Here the outward shift of the neighbours and maximum shift of a host atom of 12 point defects in crystals that contain silicon are shown. Each value was calculated in UPET 0.3.1, with PET-OMat-S+D3(BJ) as the method.

| crystal | crystal structure | defect | mean outward shift of neighbours (Å) | max. shift of a host atom (Å) |
|---|---|---|---|---|
| Si3N4 | I-43d | N vacancy, cell of 27 atoms | -0.04 | 0.1 |
| SiGe3O8 | P2/m | Si-on-Ge antisite (site 1 of 2), cell of 48 atoms | -0.08 | 0.1 |
| SiO2 | C222_1 | O vacancy (site 1 of 3), cell of 35 atoms | -0.30 | 0.8 |
| ZnSiCl6 | R-3 | Si-on-Zn antisite, cell of 32 atoms | 0.07 | 0.1 |
| Si3Ge3N8 | Pm | Si vacancy (site 2 of 3), cell of 41 atoms | 0.07 | 0.2 |
| Sc2Si2O7 | C2/m | Si-on-Sc antisite, cell of 33 atoms | -0.31 | 0.7 |
| MgZnSi2N4 | Pc | Si vacancy (site 1 of 2), cell of 31 atoms | 0.22 | 0.3 |
| ZrPtSi | Pnma | Pt-on-Zr antisite, cell of 24 atoms | -0.02 | 0.1 |
| Si5GeSnC5 | Cm | Ge-on-Si antisite (next to 3 C and 1 Ge), cell of 36 atoms | 0.08 | 0.1 |
| Si5GeN8 | F-43m | N vacancy (next to 4 Si), cell of 27 atoms | 0.03 | 0.1 |
| Si4PbC5 | I-4 | Si vacancy, cell of 29 atoms | 0.21 | 0.3 |
| SiC | zinc blende | C-on-Si antisite, cell of 54 atoms | -0.20 | 0.2 |

A clear link between maximum shift of a host atom and outward shift of the neighbours is not apparent in this set of crystals. The largest outward shift of the neighbours in the table is found for the Si vacancy in MgZnSi2N4 (0.22 Å), and the smallest outward shift of the neighbours for the Si-on-Sc antisite in Sc2Si2O7 (-0.31 Å).